Below you'll find the defect formation energy and density of states near the Fermi level of 15 point defects in crystals that contain hafnium. Everything was calculated in VASP at the r2SCAN level.

```
crystal     crystal structure                                              defect  defect formation energy (eV)  DOS within 0.4 eV of the Fermi level (states/eV per atom)
ZrHfCN                 P4/mmm                        Zr vacancy, cell of 31 atoms                          6.10                                                       0.20
Hf3Ti3C2N4                 Cm  Ti vacancy (next to 3 C and 3 N), cell of 35 atoms                          4.77                                                       0.24
Zr3HfN4                  Imm2          Zr vacancy (site 1 of 2), cell of 31 atoms                          4.20                                                       0.26
HfTa2Si6                 C222                        Hf vacancy, cell of 35 atoms                          4.07                                                       0.26
Hf2NbCN2                 P3m1                    C interstitial, cell of 25 atoms                          4.02                                                       0.27
HfTi3N4                  R-3m          N vacancy (next to 6 Ti), cell of 31 atoms                          3.12                                                       0.40
Hf2CN                    C2/m                         C vacancy, cell of 31 atoms                          2.39                                                       0.23
HfAl3                  I4/mmm          Al vacancy (site 1 of 3), cell of 31 atoms                          1.70                                                       0.26
ZrHfSbAs               P6_3mc                 Sb-on-As antisite, cell of 32 atoms                          1.63                                                       0.30
Hf2SnC               P6_3/mmc                 Hf-on-Sn antisite, cell of 32 atoms                          1.59                                                       0.40
Zr2HfAlC4                Pmmm                 Zr-on-Hf antisite, cell of 32 atoms                          0.24                                                       0.36
YZrHf2                   Pmm2                 Hf-on-Zr antisite, cell of 32 atoms                          0.05                                                       0.88
ZrHf3Nb4N8              P-6m2                 Zr-on-Hf antisite, cell of 32 atoms                          0.02                                                       0.36
Zr4Hf                   P-6m2                 Zr-on-Hf antisite, cell of 40 atoms                          0.01                                                       0.99
Zr2HfTi2N5               C2/m                 Hf-on-Zr antisite, cell of 30 atoms                         -0.14                                                       0.36
```

Crystals with a higher density of states near the Fermi level mostly have a lower defect formation energy. It doesn't hold for the Zr vacancy in Zr3HfN4 compared with the C vacancy in Hf2CN. Its density of states near the Fermi level is higher (0.26 states/eV per atom against 0.23 states/eV per atom), yet its defect formation energy, at 4.20 eV, is higher than that of the C vacancy in Hf2CN, at 2.39 eV. The highest defect formation energy in the table belongs to the Zr vacancy in ZrHfCN, at 6.10 eV, and the lowest to the Hf-on-Zr antisite in Zr2HfTi2N5, at -0.14 eV.

A note on the defects: they are neutral, and the energies assume atoms are exchanged with the pure elements.